Using VASP with PBE+D3(BJ), density and lattice parameter a were calculated for 9 crystals with the zinc-blende structure. The table gives the results.

```
crystal  density (g/cm³)  a (Å)
BiSe                6.34   6.71
InSe                4.68   6.50
BiP                 6.01   6.43
ScSe                3.85   5.98
HgS                 7.43   5.93
MgSe                3.32   5.91
LuS                 6.68   5.90
CuSe                5.93   5.43
CuCl                4.32   5.34
```

At 7.43 g/cm³, the density of HgS is the highest in the set, while MgSe sits at the bottom with 3.32 g/cm³. Plotted against each other, density and lattice parameter a show no clear pattern for these crystals. Mean density: 4.82 g/cm³ for the 5 crystals that contain selenium, 6.11 g/cm³ for all others.